Calculations with PBEsol in VASP were carried out for 17 films that contain tellurium, and the resulting band gap, ionisation energy, surface energy and electron affinity are collected in the table.

```
crystal             crystal structure    film  band gap (eV)  ionisation energy (eV)  surface energy (J/m²)  electron affinity (eV)
NaSbTeSe(11-20)                   R3m   4.2 Å          1.556                     4.5                  0.236                   2.952
Cd2Pb3Te2S3(11-20)                R3m   4.2 Å          1.744                     5.0                  0.192                   3.253
Zn5TeSe3S(010)                   Imm2   4.0 Å          1.944                     5.3                  0.327                   3.356
ZnTe(10-10)                    P6_3mc   3.7 Å          1.936                     5.4                  0.279                   3.505
HgZnTe2(11-20)                    R3m   4.4 Å          1.650                     5.2                  0.188                   3.569
MgCd4Te2Se3(11-20)                R3m   4.4 Å          2.102                     5.7                  0.269                   3.589
ZnHg4Te5(11-20)                   R3m   4.5 Å          1.449                     5.1                  0.153                   3.637
HgCdTe2(110)                   Pmc2_1   4.0 Å          1.319                     5.2                  0.180                   3.861
AgInTe2(11-20)                    R3m   4.6 Å          1.581                     5.5                  0.208                   3.870
PbTe(110)                   rock salt   9.2 Å          0.808                     4.7                  0.324                   3.923
Ge2SnTe3(010)                      Cm   4.2 Å          0.435                     4.4                  0.261                   3.979
GaCuTeSe(010)                      Cc  12.3 Å          0.891                     4.9                  0.389                   4.047
Zn2CdHg3Te6(010)                   Cm  13.4 Å          0.947                     5.1                  0.189                   4.162
Na2CdSnTe4(100)                 I-42m   4.1 Å          1.325                     5.5                  0.188                   4.170
ZnInAgTe3(010)                     Cm   6.7 Å          0.827                     5.1                  0.310                   4.229
GaAgTeSe(11-20)                  P3m1   5.8 Å          0.965                     5.3                  0.002                   4.374
Pb4TeSe2S(001)                   C2/m  21.3 Å          0.553                     5.1                  0.489                   4.566
```

In terms of band gap, MgCd4Te2Se3(11-20) comes out on top with 2.102 eV, and Ge2SnTe3(010) at the bottom with 0.435 eV. A larger band gap mostly goes together with a smaller electron affinity in this table. An exception is found for MgCd4Te2Se3(11-20) and NaSbTeSe(11-20): MgCd4Te2Se3(11-20) has the larger band gap of the two (2.102 eV against 1.556 eV), yet its electron affinity is larger (3.589 eV against 2.952 eV). A pair with nearly identical band gap is NaSbTeSe(11-20) and AgInTe2(11-20), at 1.556 eV and 1.581 eV. Their values of electron affinity, 2.952 eV and 3.870 eV, are quite different.